Using the unnamed code, r2SCAN calculations were carried out for 14 crystals that contain silicon. The table holds their calculated density and Young's modulus.

```
crystal     structure  density (g/cm³)  Young's modulus (GPa)
PdSiGe          I-4m2              6.7                  20.02
Au2HgSiTe4      I-42m              7.6                  42.83
Si3CO8             C2              2.7                 111.38
SiGe3           P-4m2              4.6                 142.55
Si3Ge           P-4m2              3.1                 159.75
Si7Ge              Pm              2.7                 161.79
IrSi            P2_13             13.8                 253.13
VSiC2            P3m1              3.9                 274.95
NbMoSiC         P-6m2              7.1                 294.67
VMoSi2Ge2        Aem2              7.0                 346.80
Mo3Si           Pm-3n              9.0                 359.09
Si5GeN8           I-4              3.9                 387.62
Si3N4           I-43d              3.5                 411.67
VWSi4          P4/mmm              7.4                 425.72
```

The density and the Young's modulus showed no evident connection across these crystals.